# Calculated maximum zone-centre phonon frequency without LO shift and mean nearest-neighbour distance of crystals that contain calcium

For 8 crystals that contain calcium, the maximum zone-centre phonon frequency without LO shift and mean nearest-neighbour distance were calculated with PET-OMat-S, using UPET 0.3.1. The results are given in the table below. Whether all of these crystals can actually be made is not settled by calculations of this kind, and some exist only on paper.

```
crystal	max. phonon at Γ, no LO shift (cm⁻¹)	mean nearest-neighbour distance (Å)
Ca2ScVO6 (P4/mmm)	789.09	2.07
CaBe3O4 (I-42m)	706.63	1.75
CaPt4O8 (R-3m)	536.17	2.10
BaCaSi4 (P-3m1)	413.65	2.67
CaTi2PbS6 (P4/mmm)	394.04	2.57
SrCaAl7Ge (P4mm)	381.55	2.77
CaZnSn2 (P4/mmm)	204.02	3.26
Ca2Hg3Ge (R-3m)	161.35	3.14
```

The table shows a tendency for the mean nearest-neighbour distance to be smaller in crystals whose maximum zone-centre phonon frequency without LO shift is higher. One exception concerns Ca2ScVO6 and CaBe3O4. The maximum zone-centre phonon frequency without LO shift is higher for Ca2ScVO6 (789.09 cm⁻¹) than for CaBe3O4 (706.63 cm⁻¹), while the mean nearest-neighbour distance of Ca2ScVO6, at 2.07 Å, is larger than that of CaBe3O4, at 1.75 Å. The mean nearest-neighbour distance is largest for CaZnSn2, at 3.26 Å, and smallest for CaBe3O4, at 1.75 Å.